# Computed elastic constant C13, basal-plane product of resistivity and mean free path and minimum optical phonon frequency for crystals of space group R-3m

For 11 crystals of space group R-3m, we calculated the elastic constant C13, basal-plane product of resistivity and mean free path and minimum optical phonon frequency with PBEsol, using VASP 6.6.1. The results are collected in the table below.

```
crystal	C13 (GPa)	basal-plane product of resistivity and mean free path (×10⁻¹⁶ Ω m²)	min. optical phonon at Γ (cm⁻¹)
TiNiSi4	73	25.27	158
Hf2Al3Pd	90	17.70	106
V2AlC	97	10.87	177
ZrNbSi2	122	13.21	168
Ti3N2	127	24.24	139
LaHfN2	139	12.27	105
PtGeO2	143	10.70	86
TiAlC2	164	7.24	225
ZrHfN2	195	7.10	145
Ta2Mo3	200	8.24	155
Nb2W3	206	8.43	154
```

Comparing the basal-plane product of resistivity and mean free path with the minimum optical phonon frequency, no clear trend emerges across these crystals. The minimum optical phonon frequency is highest for TiAlC2 (225 cm⁻¹) and lowest for PtGeO2 (86 cm⁻¹).

The 3 crystals that contain hafnium have a mean minimum optical phonon frequency of 119 cm⁻¹, compared with 158 cm⁻¹ for the rest. Although their basal-plane product of resistivity and mean free path is nearly identical, 10.87 ×10⁻¹⁶ Ω m² for V2AlC and 10.70 ×10⁻¹⁶ Ω m² for PtGeO2, the two differ clearly in minimum optical phonon frequency, with 177 cm⁻¹ and 86 cm⁻¹.